# Films with (100) faces: ionisation energy and band gap

The ionisation energy and band gap given here for 13 films with (100) faces are results of r2SCAN calculations carried out with VASP. All structures had been relaxed with PBEsol before the values were calculated.

| crystal | crystal structure | film | ionisation energy (eV) | band gap (eV) |
|---|---|---|---|---|
| SrZrO3(100) | Pnma | 8.7 Å | 6.126 | 4.11 |
| ZrSiO4(100) | I-4m2 | 7.4 Å | 6.053 | 3.72 |
| TiO2(100) | P4_2/mnm | 9.2 Å | 8.082 | 2.77 |
| Cd5TeSe2S2(100) | Imm2 | 8.6 Å | 5.989 | 1.96 |
| Al5As3P2(100) | Imm2 | 7.9 Å | 5.818 | 1.58 |
| AlGa4As5(100) | I-4 | 18.0 Å | 4.668 | 0.98 |
| Zr3Se2O4(100) | – | 8 Å, Se at the surface | 5.984 | 0.96 |
| Pb5TeSe4(100) | C2/m | 12.6 Å | 4.707 | 0.86 |
| Al2Ga3Sb5(100) | Imm2 | 8.7 Å | 4.863 | 0.83 |
| CdPb3Te4(100) | C2/m | 21.9 Å | 4.249 | 0.80 |
| LiBiTeSe(100) | Pmn2_1 | 6.7 Å | 5.038 | 0.71 |
| CoSbS(100) | Pmn2_1 | 3.6 Å | 4.944 | 0.32 |
| NaAlSi(100) | – | 8 Å, Al at the surface | 3.376 | 0.19 |

TiO2(100) has the highest ionisation energy of the table, 8.082 eV, and NaAlSi(100) the lowest, 3.376 eV. A tendency is seen for the band gap to be larger in crystals whose ionisation energy is higher. LiBiTeSe(100) does not follow this tendency. Compared with AlGa4As5(100), it has the higher ionisation energy (5.038 eV against 4.668 eV), but the smaller band gap (0.71 eV against 0.98 eV). CoSbS(100) and Pb5TeSe4(100) also run counter to the tendency, since for CoSbS(100) a higher ionisation energy (4.944 eV vs. 4.707 eV for Pb5TeSe4(100)) is accompanied by a smaller band gap (0.32 eV vs. 0.86 eV for Pb5TeSe4(100)). ZrSiO4(100) and Cd5TeSe2S2(100) have nearly the same ionisation energy (6.053 eV and 5.989 eV), but their band gap differs clearly (3.72 eV and 1.96 eV). For the 4 crystals that contain oxygen, the ionisation energy averages 6.561 eV. The remaining crystals average 4.850 eV.